### Table of band gaps for crystals that contain indium

The following band gaps of 10 crystals that contain indium were calculated with GPAW at the LDA+SOC level. All crystal structures are those relaxed with PBE+D3(BJ) before the present runs. Mean atomic masses are taken from the formulas, not from the calculations.

| crystal | band gap (eV) | mean atomic mass (u) |
|---|---|---|
| InSbTe2Se (R3m) | 0.000 | 114.15 |
| In4Te2SeS (P3m1) | 0.000 | 103.19 |
| In2Se3 (P-3m1) | 0.000 | 93.31 |
| In2Te3 (P-3m1) | 0.000 | 122.49 |
| GaInSe2 (P6_3mc) | 0.164 | 85.62 |
| GaInSe2 (P-6m2) | 0.173 | 85.62 |
| LaInTe3 (P3m1) | 0.341 | 127.31 |
| Ga3InSe3S (P3m1) | 0.461 | 74.12 |
| Ga3InSe2S2 (P3m1) | 0.709 | 68.26 |
| GaInS2 (P-6m2) | 0.767 | 62.17 |

Crystals with a larger band gap mostly have a lower mean atomic mass, though not without exception. Compare LaInTe3 with In2Se3: the band gap is 0.341 eV against 0.000 eV, while the mean atomic mass is 127.31 u against 93.31 u, so the mean atomic mass of LaInTe3 is higher despite its larger band gap.